## Computed density of states near the Fermi level and work function across films that contain molybdenum

The table below lists density of states near the Fermi level and work function for 7 films that contain molybdenum, all calculated with LDA in CP2K 2026.2. Before these runs, all structures were relaxed with PBEsol.

\begin{tabular}{lrrrr}
\hline
crystal & crystal structure & film & DOS within 0.2 eV of the Fermi level (states/eV per atom) & work function (eV) \\
\hline
Fe2MoB4(001) & Immm & 6.3 Å & 0.57 & 4.747 \\
ZrMoN2(11-20) & P-6m2 & 7.4 Å & 0.72 & 4.070 \\
MoAs(11-20) & P6\_3/mmc & 8.3 Å & 0.67 & 4.976 \\
MoGe2(100) & Pnma & 6.3 Å & 0.65 & 4.925 \\
MoSi2(001) & I4/mmm & 3.9 Å & 1.20 & 4.657 \\
MoSi(001) & P2\_13 & 7.3 Å & 0.73 & 4.640 \\
Ti2Mo2CN3(100) & Imm2 & 5.7 Å & 0.39 & 4.160 \\
\hline
\end{tabular}

The highest density of states near the Fermi level in the table belongs to MoSi2(001) at 1.20 states/eV per atom, and the lowest to Ti2Mo2CN3(100) at 0.39 states/eV per atom. There's no obvious connection between work function and density of states near the Fermi level in these numbers. Take MoSi2(001) and MoSi(001): almost equal in work function, at 4.657 eV and 4.640 eV, but clearly apart in density of states near the Fermi level, at 1.20 states/eV per atom and 0.73 states/eV per atom.